**Crystals of space group R3m that contain carbon: calculated transverse speed of sound, bulk modulus, Drude plasma energy and elastic constant C13**

Below are 7 crystals of space group R3m that contain carbon. Their transverse speed of sound, bulk modulus, Drude plasma energy and elastic constant C13 come from r2SCAN calculations carried out in the unnamed plane-wave code.

```json
[
  {"crystal": "TaNbMoC2", "transverse speed of sound (km/s)": 3.75, "bulk modulus (GPa)": 284.8, "Drude plasma energy (eV)": 5.74, "C13 (GPa)": 201.56},
  {"crystal": "TiVMoC2", "transverse speed of sound (km/s)": 4.70, "bulk modulus (GPa)": 244.1, "Drude plasma energy (eV)": 4.24, "C13 (GPa)": 147.02},
  {"crystal": "WMoC", "transverse speed of sound (km/s)": 3.24, "bulk modulus (GPa)": 316.2, "Drude plasma energy (eV)": 6.27, "C13 (GPa)": 225.99},
  {"crystal": "TiNbMoC2", "transverse speed of sound (km/s)": 4.43, "bulk modulus (GPa)": 240.4, "Drude plasma energy (eV)": 4.19, "C13 (GPa)": 143.98},
  {"crystal": "NbVCS", "transverse speed of sound (km/s)": 3.82, "bulk modulus (GPa)": 168.4, "Drude plasma energy (eV)": 3.93, "C13 (GPa)": 158.92},
  {"crystal": "HfVMoC2", "transverse speed of sound (km/s)": 3.85, "bulk modulus (GPa)": 235.6, "Drude plasma energy (eV)": 3.91, "C13 (GPa)": 137.02},
  {"crystal": "TaVWC2", "transverse speed of sound (km/s)": 3.49, "bulk modulus (GPa)": 297.9, "Drude plasma energy (eV)": 5.68, "C13 (GPa)": 225.63}
]
```

Comparing any two crystals, the one with the higher Drude plasma energy usually has the higher bulk modulus too. The tendency does not hold for TaNbMoC2 and TaVWC2. Although TaNbMoC2 has the higher Drude plasma energy, 5.74 eV compared with 5.68 eV, its bulk modulus of 284.8 GPa is lower than the 297.9 GPa of TaVWC2. The highest Drude plasma energy belongs to WMoC, at 6.27 eV. The lowest belongs to HfVMoC2, at 3.91 eV.